**Crystals of 5 elements: formation energy and band gap**

The following table brings together 10 crystals of 5 elements, with formation energy and band gap for each, as calculated with optPBE-vdW in the program VASP.

| crystal | formation energy (eV/atom) | band gap (eV) |
|---|---|---|
| Au2C2SN2O (Pm) | 0.02 | 1.782 |
| H2C6S2I2O (P-1) | -0.02 | 0.000 |
| Ag2C2SN2O (Pm) | -0.08 | 2.044 |
| ZnAgAuGeTe4 (P2) | -0.13 | 0.000 |
| ZnAgAuGeTe4 (I-4) | -0.13 | 0.000 |
| CuAgHgSiSe4 (I-4) | -0.24 | 0.000 |
| ZnCuAgSiSe4 (I-4) | -0.36 | 0.155 |
| MgCuAgSiSe4 (I-4) | -0.52 | 0.564 |
| Zn4AlGaAg2Se8 (Amm2) | -0.62 | 0.715 |
| Cs4Ca4SbAs2P (I4mm) | -0.93 | 1.572 |

Taken as a group, the 3 crystals that contain sulfur reach an average band gap of 1.275 eV, whereas the rest average 0.429 eV. No consistent relation between the band gap and the formation energy emerges from these values.

Whether all of these crystals can be produced is a question such calculations leave open. Some of them are, for now, purely hypothetical.